We begin with a table of 15 films with (001) faces, giving the band gap, electron affinity and ionisation energy of each as calculated with HSE06@PBE in the program GPAW. All geometries were taken from earlier relaxations with r2SCAN.

```
crystal       crystal structure    film  band gap (eV)  electron affinity (eV)  ionisation energy (eV)
HfO2(001)                P2_1/c   7.9 Å          6.074                    2.36                     8.4
BiPO4(001)                 Cmcm  10.8 Å          5.367                    2.91                     8.3
TaInO4(001)                P2/c   5.2 Å          4.512                    3.63                     8.1
BaWO4(001)               I4_1/a   9.4 Å          6.335                    1.80                     8.1
MgC2(001)                I4/mmm  16.9 Å          3.211                    4.38                     7.6
CaI2(001)                  Pnnm  13.7 Å          4.783                    1.96                     6.7
SnS2(001)                 Fd-3m   7.9 Å          1.933                    4.68                     6.6
BaMoS4(001)              I4_1/a   8.1 Å          2.397                    3.97                     6.4
AlN(001)              rock salt   4.0 Å          4.139                    1.63                     5.8
BaO2(001)                I4/mmm  16.9 Å          4.021                    1.70                     5.7
CaSe(001)             rock salt   8.8 Å          3.440                    1.90                     5.3
PbTe(001)             rock salt  19.3 Å          1.343                    3.49                     4.8
PbSe(001)             rock salt   9.3 Å          1.191                    3.59                     4.8
Pb2TeSe(001)               C2/m   7.3 Å          0.668                    3.74                     4.4
Cs2Se(001)                 Pnma  21.4 Å          2.374                    1.08                     3.5
```

- As a general tendency, where the ionisation energy is higher, the band gap is larger too.
- Compare SnS2(001) with CaSe(001): SnS2(001) has the higher ionisation energy, 6.6 eV as against 5.3 eV, and yet its band gap (1.933 eV) is smaller than that of CaSe(001) (3.440 eV).
- Taking the 3 crystals that contain lead on their own, we find a mean band gap of 1.067 eV. For the remainder the mean is 4.049 eV.